Here are 9 crystals that contain silicon. The mean nearest-neighbour distance, effective hole mass and band gap in each row come from r2SCAN+rVV10 calculations run in VASP 6.6.1.

| crystal | structure | mean nearest-neighbour distance (Å) | hole mass (mₑ) | band gap (eV) |
|---|---|---|---|---|
| Si3N4 | P6_3/m | 1.730 | 1.002 | 4.96 |
| Mg2SiGeAs4 | I-4 | 2.427 | 0.247 | 1.42 |
| AlSiSe | R-3m | 2.407 | 0.407 | 1.38 |
| Al2Si2TeS | P2/m | 2.386 | 0.427 | 1.26 |
| TiSiC2 | P3m1 | 1.914 | 0.383 | 1.21 |
| ZrSiC2 | P6_3mc | 1.971 | 0.906 | 1.09 |
| SiGe | Cm | 2.382 | 0.155 | 0.64 |
| Si7Sn | I-42m | 2.378 | 0.203 | 0.60 |
| Si5Sn | P2_1/m | 2.380 | 0.241 | 0.34 |

The band gap ranges from 0.34 eV for Si5Sn up to 4.96 eV for Si3N4. Crystals with a larger band gap mostly have a larger effective hole mass too. Compare Mg2SiGeAs4 and ZrSiC2. The band gap of Mg2SiGeAs4 is larger, 1.42 eV against 1.09 eV, but its effective hole mass is smaller: 0.247 mₑ against 0.906 mₑ.